Table of outward shift of the neighbours, density of states near the Fermi level and maximum shift of a host atom for point defects in crystals that contain molybdenum

The table lists outward shift of the neighbours, density of states near the Fermi level and maximum shift of a host atom for 14 point defects in crystals that contain molybdenum, calculated with PBEsol in Quantum ESPRESSO 7.5.

```
crystal    crystal structure                                                                        defect  mean outward shift of neighbours (Å)  DOS within 0.4 eV of the Fermi level (states/eV per atom)  max. shift of a host atom (Å)
MoN                 P6_3/mmc                                    Mo vacancy (site 1 of 2), cell of 31 atoms                                  0.03                                                        0.4                           0.16
PtMoO4                  Cmmm                                                  Mo vacancy, cell of 23 atoms                                  0.14                                                        0.4                           0.18
YNbMo4                 F-43m                                            Y-on-Nb antisite, cell of 24 atoms                                  0.03                                                        0.7                           0.05
Ta2Mo2CN3               P3m1                                     N vacancy (site 1 of 3), cell of 31 atoms                                  0.02                                                        0.4                           0.08
Ti2NbMoN4              P-3m1                                           Mo-on-Nb antisite, cell of 32 atoms                                 -0.02                                                        0.6                           0.02
WMo3N4                 P-6m2                                    N vacancy (next to 6 Mo), cell of 31 atoms                                  0.00                                                        0.4                           0.06
ReMo3                 P4/mmm                          Mo vacancy (next to 4 Mo and 4 Re), cell of 31 atoms                                 -0.01                                                        0.8                           0.04
ZrMo2            cubic Laves                                                  Zr vacancy, cell of 23 atoms                                 -0.01                                                        0.8                           0.03
V2RuMo               Heusler                                                  Mo vacancy, cell of 31 atoms                                 -0.05                                                        0.6                           0.05
WMoSi2C4                P3m1                           C vacancy (next to 3 Mo and 1 Si), cell of 31 atoms                                  0.00                                                        0.3                           0.08
NbMo                    Cmmm  Nb-on-Mo antisite, −1.5% biaxial strain in the (100) plane, cell of 32 atoms                                  0.02                                                        0.7                           0.03
TiMoN2              P6_3/mmc                                           Ti-on-Mo antisite, cell of 32 atoms                                 -0.01                                                        0.5                           0.02
TiMo               CsCl type                                           Ti-on-Mo antisite, cell of 32 atoms                                  0.04                                                        1.4                           0.06
MoP                  WC type  Mo-on-P antisite, +2.4% biaxial strain in the (0001) plane, cell of 36 atoms                                  0.12                                                        0.5                           0.29
```

Crystals whose outward shift of the neighbours is larger tend to have a larger maximum shift of a host atom as well. One case against the tendency is the Y-on-Nb antisite in YNbMo4 versus the C vacancy in WMoSi2C4: outward shift of the neighbours 0.03 Å against 0.00 Å, but maximum shift of a host atom 0.05 Å against 0.08 Å, so the maximum shift of a host atom of the Y-on-Nb antisite in YNbMo4 is smaller. In a further exception, the outward shift of the neighbours of the Zr vacancy in ZrMo2 is larger than that of the Mo vacancy in V2RuMo, -0.01 Å against -0.05 Å, while its maximum shift of a host atom is smaller, 0.03 Å against 0.05 Å.